### Maximum gap near the Fermi level and maximum atomic spin moment of point defects in crystals that contain oxygen

Here we look at 11 point defects in crystals that contain oxygen. For each one, the maximum gap near the Fermi level and maximum atomic spin moment were computed with PBEsol, using SIESTA 5.4.2, and the results are collected in the table.

```
crystal    crystal structure                                          defect  max. gap near the Fermi level (eV)  max. spin moment of an atom (μB)
Sc2Si2O7                C2/m                    Sc vacancy, cell of 32 atoms                                4.41                             0.496
ZrHfO4                P2_1/m                                         6.25% F                                3.62                             0.163
Li3CrO4               Pmn2_1      Li vacancy (site 2 of 2), cell of 31 atoms                                2.72                             0.692
SiO2                  C222_1                                        12.5% As                                2.61                             0.776
TaNbO5                  P2/m                       H-doped, cell of 28 atoms                                2.57                             0.243
Hf2SiSnO8              I-4m2                      Sb-doped, cell of 48 atoms                                2.32                             0.260
SiGeO4                    P1      Si vacancy (site 2 of 2), cell of 23 atoms                                2.07                             0.996
La2SO2                 P-3m1  25% As, +3% biaxial strain in the (0001) plane                                1.93                             0.651
ScAl2InO6                 R3                      Pb-doped, cell of 40 atoms                                1.89                             0.245
Mg2SiSnO6                 R3                      Au-doped, cell of 40 atoms                                1.12                             0.480
MoO3                  P2_1/c                      La-doped, cell of 32 atoms                                0.89                             0.806
```

- Of all the crystals listed, the Sc vacancy in Sc2Si2O7 has the largest maximum gap near the Fermi level and La-doped MoO3 the smallest maximum gap near the Fermi level, with 4.41 eV and 0.89 eV.
- The maximum gap near the Fermi level and the maximum atomic spin moment do not follow each other in any clear way across these crystals.
- Compare SiO2 with 12.5% As and H-doped TaNbO5. Their maximum gap near the Fermi level is almost identical (2.61 eV and 2.57 eV), while their maximum atomic spin moment differs clearly (0.776 μB and 0.243 μB).